## Computed defect formation energy, maximum gap near the Fermi level and maximum atomic spin moment for magnesium vacancies

We tabulate the defect formation energy, maximum gap near the Fermi level and maximum atomic spin moment for 9 magnesium vacancies. Every entry was calculated. The method is PBEsol, and the program is VASP.

| crystal | crystal structure | defect | defect formation energy (eV) | max. gap near the Fermi level (eV) | max. spin moment of an atom (μB) |
|---|---|---|---|---|---|
| MgSiN2 | P3m1 | Mg vacancy, cell of 35 atoms | 5.530 | 1.01 | 0.38 |
| MgCr2O4 | I4_1/amd | Mg vacancy, cell of 27 atoms | 5.029 | 1.32 | 2.59 |
| MgZn2O3 | Cm | Mg vacancy (site 2 of 2), cell of 35 atoms | 8.326 | 1.49 | 0.24 |
| Mg4CdS5 | R3m | Mg vacancy (site 2 of 4), cell of 29 atoms | 6.222 | 2.29 | 0.26 |
| Mg4Se3S | Pm | Mg vacancy (site 4 of 4), cell of 31 atoms | 5.284 | 2.30 | 0.31 |
| MgS | P6_3mc | Mg vacancy (site 1 of 4), cell of 47 atoms | 6.251 | 2.84 | 0.28 |
| Mg2GeO4 | spinel | Mg vacancy, cell of 27 atoms | 8.809 | 2.93 | 0.27 |
| CaMgO4 | P2_1/c | Mg vacancy, cell of 23 atoms | 7.395 | 3.22 | 0.20 |
| KMgF3 | cubic perovskite | Mg vacancy, cell of 39 atoms | 12.926 | 7.19 | 0.20 |

Crystals with a larger maximum atomic spin moment mostly have a lower defect formation energy. This is a tendency, not a strict rule. The Mg vacancy in Mg2GeO4 and the Mg vacancy in CaMgO4 go against this tendency. The Mg vacancy in Mg2GeO4 has the larger maximum atomic spin moment, 0.27 μB against 0.20 μB. Yet its defect formation energy is higher, 8.809 eV against 7.395 eV. We treat neutral defects only. Atoms are exchanged with the pure elements in the energies given.